### Computed Debye temperature and density for a set of crystals of space group C2/c

Here we compare 10 crystals of space group C2/c in terms of their Debye temperature and density. The values were computed with PBEsol, using the unnamed plane-wave code.

```
crystal     elastic Debye temperature (K)  density (g/cm³)
Na2Al3AgO6                         604.69             4.64
Co5B2                              553.06             8.45
Ga2GeO5                            506.34             5.46
FeSO4F                             478.54             3.36
SbO2                               434.33             6.65
LaNbO4                             416.07             6.03
YBiO4                              391.95             7.67
Sr3Si2P4                           361.42             3.36
LaBiO4                             354.47             7.78
Na3ClF2                            335.24             2.48
```

Knowing the density of a crystal here tells us little about its Debye temperature, since the two do not appear to be related in any clear way. The density spans a range from 2.48 g/cm³ for Na3ClF2 to 8.45 g/cm³ for Co5B2.